Distance to the site's neighbours and substitution energy for a set of point defects in crystals that contain aluminium

The distance to the site's neighbours and substitution energy of 12 point defects in crystals that contain aluminium were computed with r2SCAN in the unnamed plane-wave code. The table collects the results.

| crystal | crystal structure | defect | mean distance to neighbours (Å) | substitution energy (eV) |
|---|---|---|---|---|
| Al2Ga2AsPN2 | P2 | Sb-doped, cell of 32 atoms | 2.5086 | 2.3 |
| Al | I4/mmm | Be-doped, cell of 36 atoms | 2.7652 | 0.6 |
| InAlN2 | I-42d | Pb-doped, cell of 32 atoms | 2.2837 | 2.5 |
| Y2AlSi2 | Immm | As-doped, cell of 35 atoms | 2.6603 | -0.9 |
| LaAlO3 | R-3c | Bi-doped, cell of 40 atoms | 2.2281 | 9.3 |
| Al4SbAsP2 | R3m | Te-doped, cell of 32 atoms | 2.6820 | 0.3 |
| AlGaBAs3 | P3m1 | In-doped, cell of 54 atoms | 2.5403 | 0.7 |
| YAlAsP | Pmm2 | S-doped, cell of 32 atoms | 2.6107 | -0.8 |
| Al5Mo | R-3c | Nb-doped, cell of 48 atoms | 2.7977 | -0.2 |
| TiTaAl2 | P4/mmm | Zn-doped, cell of 32 atoms | 2.8387 | 0.5 |
| Al5As2P3 | I-4m2 | Si-doped, cell of 50 atoms | 2.3714 | 2.1 |
| NbAl3 | I4/mmm | Ni-doped, cell of 36 atoms | 2.7837 | 1.3 |

Zn-doped TiTaAl2 has the largest distance to the site's neighbours, at 2.8387 Å, and Bi-doped LaAlO3 the smallest, at 2.2281 Å. Where the distance to the site's neighbours is larger, the substitution energy is usually lower. The tendency does not hold for Zn-doped TiTaAl2 and As-doped Y2AlSi2. Although the distance to the site's neighbours of Zn-doped TiTaAl2 is larger (2.8387 Å against 2.6603 Å), its substitution energy is higher (0.5 eV against -0.9 eV). Ni-doped NbAl3 and S-doped YAlAsP are also an exception. Ni-doped NbAl3 has the larger distance to the site's neighbours (2.7837 Å against 2.6107 Å), yet its substitution energy is higher (1.3 eV against -0.8 eV). The defects carry no charge. Their energies refer to atoms exchanged with the pure elements.